What we had here were 6 films with (010) faces, and for each of them we calculated the electron affinity, ionisation energy and minimum direct gap with BLYP, using SIESTA. Before any of this, the crystal structures had been relaxed with PBEsol.

```
crystal         crystal structure    film  electron affinity (eV)  ionisation energy (eV)  minimum direct gap (eV)
ScAlN2(010)                  C2/m   7.6 Å                     2.6                     3.3                     0.81
YTaO4(010)                   P2/c  10.8 Å                     3.1                     7.2                     4.21
ZrHfO4(010)                  Pmmn   7.1 Å                     2.0                     5.5                     3.54
TaNO(010)                  P2_1/c  10.1 Å                     2.1                     2.8                     0.72
GeSnO4(010)                  Cmmm  13.1 Å                     6.3                     7.2                     0.89
ZrTiPb2O6(010)               Amm2   8.0 Å                     2.2                     5.0                     2.91
```

On the whole, minimum direct gap and ionisation energy moved together here. Where the minimum direct gap was larger, the ionisation energy was mostly higher. An exception we marked was ZrHfO4(010). Its minimum direct gap of 3.54 eV was larger than the 0.89 eV of GeSnO4(010), but its ionisation energy of 5.5 eV came out lower than the 7.2 eV of GeSnO4(010). YTaO4(010) stood out with the largest minimum direct gap of the set, 4.21 eV, and TaNO(010) with the smallest minimum direct gap, 0.72 eV.